### Point defects in crystals that contain sulfur: maximum gap near the Fermi level and change in volume per atom

This table covers 17 point defects in crystals that contain sulfur. For each crystal it gives maximum gap near the Fermi level and change in volume per atom. The values come from r2SCAN+rVV10 calculations run in the unnamed plane-wave code.

```json
[
  {"crystal": "Mg2AlAgS4", "crystal structure": "I-42m", "defect": "Ca-doped, cell of 64 atoms", "max. gap near the Fermi level (eV)": 2.89, "change in volume (%)": 0.99},
  {"crystal": "Mg2ZnSe2S", "crystal structure": "Cmc2_1", "defect": "Hg-doped, cell of 48 atoms", "max. gap near the Fermi level (eV)": 2.87, "change in volume (%)": 1.11},
  {"crystal": "ZnS", "crystal structure": "P6_3mc", "defect": "Ca-doped, cell of 32 atoms", "max. gap near the Fermi level (eV)": 2.64, "change in volume (%)": 3.04},
  {"crystal": "MgCu2SiS4", "crystal structure": "Pmn2_1", "defect": "Ga-doped, cell of 32 atoms", "max. gap near the Fermi level (eV)": 2.23, "change in volume (%)": 1.08},
  {"crystal": "BaYCuS3", "crystal structure": "Cmcm", "defect": "Zn-doped, cell of 36 atoms", "max. gap near the Fermi level (eV)": 1.43, "change in volume (%)": 0.47},
  {"crystal": "SnS", "crystal structure": "Pnma", "defect": "Br-doped, +2.4% biaxial strain in the (100) plane, cell of 32 atoms", "max. gap near the Fermi level (eV)": 1.40, "change in volume (%)": 0.72},
  {"crystal": "GeS2", "crystal structure": "P4_2/nmc", "defect": "Se-doped, cell of 24 atoms", "max. gap near the Fermi level (eV)": 1.17, "change in volume (%)": 1.04},
  {"crystal": "FeS2", "crystal structure": "Pnnm", "defect": "Rh-doped, cell of 24 atoms", "max. gap near the Fermi level (eV)": 1.09, "change in volume (%)": 2.56},
  {"crystal": "WSeS", "crystal structure": "P-6m2", "defect": "Br-doped, cell of 48 atoms", "max. gap near the Fermi level (eV)": 0.87, "change in volume (%)": -0.38},
  {"crystal": "WMo3Te7S", "crystal structure": "Cm", "defect": "Sb-doped, cell of 48 atoms", "max. gap near the Fermi level (eV)": 0.70, "change in volume (%)": -0.44},
  {"crystal": "Ge4TeSeS2", "crystal structure": "Pm", "defect": "25% N", "max. gap near the Fermi level (eV)": 0.67, "change in volume (%)": -4.11},
  {"crystal": "HfS2", "crystal structure": "CdI2 type", "defect": "Ni-doped, cell of 27 atoms", "max. gap near the Fermi level (eV)": 0.54, "change in volume (%)": -1.62},
  {"crystal": "Cu3AsS4", "crystal structure": "Pmn2_1", "defect": "Hg-doped, cell of 32 atoms", "max. gap near the Fermi level (eV)": 0.47, "change in volume (%)": 3.38},
  {"crystal": "Sn2Sb2Te4S", "crystal structure": "P-3m1", "defect": "Hg-doped, cell of 36 atoms", "max. gap near the Fermi level (eV)": 0.47, "change in volume (%)": -0.78},
  {"crystal": "HgS", "crystal structure": "zinc blende", "defect": "6.25% Pb", "max. gap near the Fermi level (eV)": 0.45, "change in volume (%)": 1.85},
  {"crystal": "GaTlSeS", "crystal structure": "P-6m2", "defect": "5.56% Pb", "max. gap near the Fermi level (eV)": 0.45, "change in volume (%)": 0.96},
  {"crystal": "CuInS2", "crystal structure": "I-42d", "defect": "Sb-doped, cell of 32 atoms", "max. gap near the Fermi level (eV)": 0.40, "change in volume (%)": 1.27}
]
```

In this table, the change in volume per atom and the maximum gap near the Fermi level show no clear relation. For Ca-doped Mg2AlAgS4, the maximum gap near the Fermi level is 2.89 eV. No other crystal in the table reaches this value. At the other end, Sb-doped CuInS2 has the smallest maximum gap near the Fermi level, 0.40 eV. Of the crystals in the table, 3 contain magnesium. Their mean maximum gap near the Fermi level is 2.66 eV. For the rest the mean is 0.91 eV.